**Calculated Fermi velocity and lattice parameter a for crystals of space group I4/mmm**

What follows is a table of 7 crystals of space group I4/mmm with their Fermi velocity and lattice parameter a. None of the values is measured. All were calculated at the PBEsol+D3(BJ) level using GPAW.

```
crystal,mean Fermi velocity (×10⁵ m/s),a (Å)
AlAu2,11.723,3.283
MgAu2,11.317,3.343
GaAu2,10.718,3.320
BaN2,5.799,4.003
SrN2,5.410,3.732
CsN2,4.024,4.475
RbN2,3.621,4.206
```

The Fermi velocity and the lattice parameter a tend to run against each other. Where the Fermi velocity is higher, the lattice parameter a is mostly smaller. The tendency does not always hold. For MgAu2 the Fermi velocity is 11.317 ×10⁵ m/s, for GaAu2 it is 10.718 ×10⁵ m/s. The lattice parameter a of MgAu2 is 3.343 Å, which is larger than the 3.320 Å of GaAu2.